**Calculated minimum optical phonon frequency and elastic constant C44 of crystals that contain aluminium**

Listed below are the minimum optical phonon frequency and elastic constant C44 of 12 crystals that contain aluminium, as obtained from calculations at the PBEsol level with VASP.

| crystal | structure | min. optical phonon at Γ (cm⁻¹) | C44 (GPa) |
|---|---|---|---|
| Al2GaBN4 | I-42m | 263.7 | 202.85 |
| ScAlN2 | P4/mmm | 183.2 | 201.35 |
| ScAl2GaN4 | P4mm | 149.1 | 213.23 |
| Al3Rh | Cu3Au type | 141.4 | 52.58 |
| LaAlSi | I4_1md | 111.0 | 68.04 |
| Al6P5N | P31m | 108.9 | 39.97 |
| Al5InP6 | P31m | 81.6 | 34.07 |
| GaAl3As4 | P-4m2 | 72.6 | 51.86 |
| Al3Sb2As | P3m1 | 44.8 | 27.48 |
| AlGaIn3As5 | R3m | 33.3 | 27.13 |
| Al3GaBiAs3 | R3m | 32.4 | 27.99 |
| Al3InSb4 | R3m | 32.1 | 23.36 |

In the majority of cases, the crystals of higher minimum optical phonon frequency are also those of higher elastic constant C44. Al2GaBN4 and ScAl2GaN4 go against this tendency. Al2GaBN4 has the higher minimum optical phonon frequency of the two (263.7 cm⁻¹ against 149.1 cm⁻¹). Yet its elastic constant C44 is lower: 202.85 GPa against 213.23 GPa. Taking separately the 4 crystals that contain nitrogen, one finds a mean minimum optical phonon frequency of 176.2 cm⁻¹ for them and of 68.7 cm⁻¹ for the rest. The highest minimum optical phonon frequency in the table belongs to Al2GaBN4, with 263.7 cm⁻¹. At the other end of the range lies Al3InSb4, with 32.1 cm⁻¹.